Crystals that contain palladium: volume per atom and bulk modulus

This entry covers 16 crystals that contain palladium. Their volume per atom and bulk modulus were calculated with MACE-MPA-0, using MACE. Mean atomic masses are taken from the formulas.

```
crystal     structure  volume per atom (Å³)  mean atomic mass (u)  bulk modulus (GPa)
SrGa2Pd2       I4/mmm                 20.86                  88.0               57.64
PdSe2            Pa-3                 20.42                  88.1               68.71
Ti4CuPd        P4/mmm                 18.50                  60.2               88.56
Pd3PtSi8         C2/m                 16.16                  61.6              151.53
MnZnPd4        P2_1/m                 15.11                  91.0              137.26
Co2PdPtGe4         Pm                 14.92                  88.7              141.49
Ni2PdRuGe4         Pm                 14.87                  76.9              127.46
CoPdRu2Si8       P4mm                 14.72                  49.3              165.17
Co2PdIrSi8       P2/m                 14.34                  53.4              171.88
MnCoPd2          Pmmm                 14.27                  81.7              155.76
NiPdSiGe       Pmc2_1                 14.17                  66.5              131.23
FeCo2NiPd4         Pm                 13.57                  82.3              176.08
Fe2Pd          I4/mmm                 13.44                  72.7              143.58
FeCoPd           P3m1                 13.09                  73.7              155.00
Co3Pd2         I4/mmm                 12.93                  77.9              173.08
Ni5Pd3           P2/m                 12.71                  76.6              184.26
```

Sorting by volume per atom roughly sorts by bulk modulus in the opposite direction. The match is not exact. Compare Pd3PtSi8 with NiPdSiGe. The volume per atom of Pd3PtSi8 is larger, at 16.16 Å³ versus 14.17 Å³. Its bulk modulus, at 151.53 GPa versus 131.23 GPa, is higher all the same. The 7 crystals that contain cobalt have a mean bulk modulus of 162.64 GPa. The others have a mean of 121.14 GPa. The highest bulk modulus here is 184.26 GPa, for Ni5Pd3. The lowest is 57.64 GPa, for SrGa2Pd2.